For 14 point defects in crystals that contain sulfur, we collect here the gap between filled and empty levels and maximum atomic spin moment as obtained from PBEsol calculations carried out in VASP 6.6.1.

| crystal | crystal structure | defect | gap between filled and empty levels (eV) | max. spin moment of an atom (μB) |
|---|---|---|---|---|
| MnS | R-3m | B interstitial, cell of 29 atoms | 0.03 | 4.0 |
| MgCr2S4 | spinel | 12.5% Pd | 0.00 | 2.9 |
| CrCuS2 | R3m | S-on-Cu antisite, cell of 28 atoms | 0.00 | 2.8 |
| CdS2 | Pa-3 | Br-doped, cell of 24 atoms | 0.08 | 0.4 |
| BaCSNCl | P2_1/m | 25% As | 0.51 | 0.4 |
| SrB4S7 | Pmn2_1 | 7.14% As | 0.52 | 0.3 |
| LiCSN | P6_3mc | 12.5% O | 0.00 | 0.3 |
| BaB2S4 | Cc | B vacancy (3-fold site), cell of 27 atoms | 0.35 | 0.3 |
| K3Na3B2S6 | P-1 | Sb-doped, cell of 28 atoms | 0.44 | 0.3 |
| In4SnS8 | R3m | P-doped, cell of 26 atoms | 0.00 | 0.3 |
| Al2SeS | – | Bi-doped, sheet, cell of 32 atoms | 0.26 | 0.3 |
| NaLuS2 | R-3m | As-doped, cell of 28 atoms | 0.00 | 0.3 |
| Cu2WS4 | – | 6.25% As, sheet | 0.24 | 0.2 |
| SnSO | P2_13 | Sc-doped, cell of 24 atoms | 0.00 | 0.1 |

The mean gap between filled and empty levels is 0.44 eV among the 3 crystals that contain boron and 0.10 eV among the remaining ones. Within this table, the gap between filled and empty levels and the maximum atomic spin moment show no clear relation to each other.